Here we compare 10 crystals that contain tellurium in terms of their volume per atom and density. The values were computed with r2SCAN+rVV10, using VASP. The mean atomic mass column needs no calculation, since it is fixed by the formula of each crystal.

```
crystal	mean atomic mass (u)	volume per atom (Å³)	density (g/cm³)
WMoTe2S2 (P3m1)	99.9	21.4	7.756
Ag2Te (P2_1/c)	114.4	22.6	8.415
Sc2Ge2Te5 (P-3m1)	97.0	28.6	5.634
Sn4TeSe3S4 (Pm)	80.6	25.6	5.223
IrTe2 (CdI2 type)	149.1	24.5	10.114
GeTe (R-3m)	100.1	28.4	5.845
Mo2Te3S (Imm2)	101.1	24.1	6.970
Zn2TeS (P-4m2)	72.6	23.6	5.115
Bi2Te3 (Pnma)	160.2	35.2	7.557
SiTe2 (Ibam)	94.4	34.7	4.520
```

- The density is highest for IrTe2 (10.114 g/cm³) and lowest for SiTe2 (4.520 g/cm³).
- On the whole, the density is higher in crystals whose mean atomic mass is higher, although not in every case.
- The tendency breaks down for Mo2Te3S and WMoTe2S2: Mo2Te3S has the higher mean atomic mass of the two (101.1 u against 99.9 u), yet its density (6.970 g/cm³) is lower than that of WMoTe2S2 (7.756 g/cm³).
- One might expect the crystal with heavier atoms to be the denser one. For Mo2Te3S and WMoTe2S2 this is not so, because the volume per atom of Mo2Te3S, 24.1 Å³, is enough above that of WMoTe2S2, 21.4 Å³, to make Mo2Te3S the less dense.
- The pair of Bi2Te3 and Ag2Te also runs against the trend. The mean atomic mass of Bi2Te3 is higher, at 160.2 u compared with 114.4 u for Ag2Te, but its density of 7.557 g/cm³ is lower than the 8.415 g/cm³ found for Ag2Te.
- Density is the mean atomic mass divided by the volume per atom. For Bi2Te3 the heavier atoms are outweighed by the larger volume, 35.2 Å³ compared with 22.6 Å³ for Ag2Te, and so Bi2Te3 is less dense.